# Minimum direct gaps of crystals that contain iodine

For this table we took 6 crystals that contain iodine and ran PBEsol calculations in FLEUR MaX-R8.1 to get their minimum direct gaps. The geometries came from an earlier relaxation with rev-vdW-DF2. Unlike the other columns, the mean atomic mass needed no calculation, since the formula fixed it.

| crystal | structure | mean atomic mass (u) | minimum direct gap (eV) |
|---|---|---|---|
| GePbI2Br2 | R-3m | 115.57 | 1.351 |
| PbIF | P4/nmm | 117.70 | 1.732 |
| GeI2 | CdI2 type | 108.81 | 1.858 |
| GePbI2Cl2 | R-3m | 100.75 | 1.314 |
| PbIBr | P3m1 | 138.00 | 2.280 |
| In2PI | P-6m2 | 96.88 | 0.788 |

We saw mean atomic mass follow minimum direct gap in the main, so that a larger minimum direct gap usually went with a higher mean atomic mass. GeI2 and GePbI2Br2 were among the cases that broke the trend. With 1.858 eV, GeI2 had a minimum direct gap that was larger than the 1.351 eV of GePbI2Br2, and still its mean atomic mass of 108.81 u was lower than the 115.57 u of GePbI2Br2. PbIBr stood out with the largest minimum direct gap of the set, 2.280 eV, and In2PI with the smallest minimum direct gap, 0.788 eV.